Results for crystals of space group Cm that contain selenium: band gap and formation energy

Scope: 18 crystals of space group Cm that contain selenium. Quantities: band gap and formation energy. Method: LDA, run in GPAW. The column for mean atomic mass follows directly from each formula and involves no calculation of the crystal.

| crystal | mean atomic mass (u) | band gap (eV) | formation energy (eV/atom) |
|---|---|---|---|
| Mg2ZnSeS2 | 42.8 | 2.362 | -1.206 |
| LiPSe2 | 49.0 | 0.199 | -0.531 |
| Mg6Te3SeS2 | 56.0 | 1.989 | -1.109 |
| LiAsSe2 | 60.0 | 0.323 | -0.571 |
| Be6Te5Se | 64.3 | 1.771 | -0.430 |
| Cs2Zn2Sb2SeS5 | 73.3 | 0.774 | -0.812 |
| Zn3CdSe4 | 78.1 | 0.945 | -0.619 |
| Cs2Cd2Sb2SeS5 | 81.1 | 1.085 | -0.728 |
| GaInSe3 | 84.3 | 0.336 | -0.455 |
| Ge2Sb2Se5 | 87.1 | 0.000 | -0.212 |
| ZnCd3Se4 | 89.8 | 0.473 | -0.564 |
| Ga5SbTe5Se4 | 95.0 | 0.000 | -0.270 |
| Cs2Hg2Sb2SeS5 | 95.8 | 1.074 | -0.609 |
| GePbSe3 | 103.3 | 0.000 | -0.174 |
| ZnPb2SeS2 | 103.8 | 0.530 | -0.564 |
| Cd3PbSe4 | 107.5 | 0.892 | -0.449 |
| Ge2Pb2Te3Se2S | 113.2 | 0.000 | -0.160 |
| Ge2Pb2Te3Se3 | 117.9 | 0.000 | -0.147 |

The band gap is not monotonic down the group in the series Cs2Zn2Sb2SeS5 0.774 eV, Cs2Cd2Sb2SeS5 1.085 eV, Cs2Hg2Sb2SeS5 1.074 eV. Sorting by band gap shows a tendency: a larger band gap is usually paired with a lower formation energy. Be6Te5Se departs from the tendency relative to LiAsSe2: a larger band gap (1.771 eV against 0.323 eV) with a higher formation energy (-0.430 eV/atom against -0.571 eV/atom). Another deviation occurs between Cs2Hg2Sb2SeS5 and Cs2Zn2Sb2SeS5. The band gap is larger for Cs2Hg2Sb2SeS5 (1.074 eV) than for Cs2Zn2Sb2SeS5 (0.774 eV), whereas the formation energy is higher for Cs2Hg2Sb2SeS5 (-0.609 eV/atom) than for Cs2Zn2Sb2SeS5 (-0.812 eV/atom). Mean band gap: 0.000 eV for the 4 crystals that contain germanium, 0.911 eV for the rest. LDA usually gives band gaps smaller than measured values.